## Computed density of states near the Fermi level and volume per atom of crystals that contain magnesium

Below you will find 13 crystals that contain magnesium with their density of states near the Fermi level and volume per atom, all of them computed with PBEsol in VASP.

```
crystal     structure  DOS within 0.2 eV of the Fermi level (states/eV per atom)  volume per atom (Å³)
La2MgBiO6         R-3                                                        0.4                 14.01
MgTa        CsCl type                                                        1.0                 18.10
La6MgAl        P4/mmm                                                        1.3                 30.35
Mg2InPO2       I4/mmm                                                        0.1                 14.41
LiMg7           P-6m2                                                        0.4                 22.06
LiMg2Pt      P6_3/mmc                                                        0.4                 17.47
Sr2MgOsO6       Fm-3m                                                        0.4                 12.16
Mg2TaFeO6       Fm-3m                                                        0.3                 10.81
Li2Mg4CoAu       R-3m                                                        0.5                 16.33
MgW2O6          P-31m                                                        0.7                 11.12
Mg4MnN4         P-43m                                                        0.2                 12.17
MgCo3O4          P3m1                                                        0.9                 11.23
Mg6CuAu        P4/mmm                                                        0.3                 18.52
```

Knowing the density of states near the Fermi level of one of these crystals doesn't tell you much about its volume per atom. If you separate the 6 crystals that contain oxygen from the others, the mean volume per atom comes to 12.29 Å³ for them and 19.29 Å³ for the rest. Of all the crystals here, La6MgAl has the largest volume per atom (30.35 Å³), while Mg2TaFeO6 has the smallest (10.81 Å³).